Young's modulus, longitudinal speed of sound and elastic constant C11 of crystals that contain yttrium

For 10 crystals that contain yttrium, the Young's modulus, longitudinal speed of sound and elastic constant C11 were calculated with PET-OMat-S+D3(BJ). The calculations were done in UPET 0.3.1. The table shows the results.

| crystal | structure | Young's modulus (GPa) | longitudinal speed of sound (km/s) | C11 (GPa) |
|---|---|---|---|---|
| Y2Sc3N5 | R-3m | 332 | 8.5 | 362.76 |
| YScIn2N4 | P4mm | 264 | 6.8 | 308.10 |
| YInN2 | R-3m | 244 | 6.4 | 310.63 |
| YIn5N6 | P-3m1 | 231 | 5.9 | 298.18 |
| YGa2InN4 | I-4 | 135 | 5.9 | 197.43 |
| YScN2 | R3m | 100 | 6.5 | 187.57 |
| Y4AlGaN6 | R3 | 100 | 5.9 | 176.48 |
| Y2MgS4 | spinel | 64 | 5.5 | 85.01 |
| YPS4 | I-4 | 42 | 4.1 | 62.75 |
| Cs2NaYCl6 | Fm-3m | 28 | 3.3 | 40.62 |

Among these crystals, the Young's modulus is highest for Y2Sc3N5, with 332 GPa. It is lowest for Cs2NaYCl6, with 28 GPa. The columns for elastic constant C11 and Young's modulus show a trend. The Young's modulus mostly increases as the elastic constant C11 increases. The trend does not hold for YInN2 and YScIn2N4. YInN2 has an elastic constant C11 of 310.63 GPa, while YScIn2N4 has 308.10 GPa. However, YInN2 has a Young's modulus of 244 GPa, which is lower than the 264 GPa of YScIn2N4.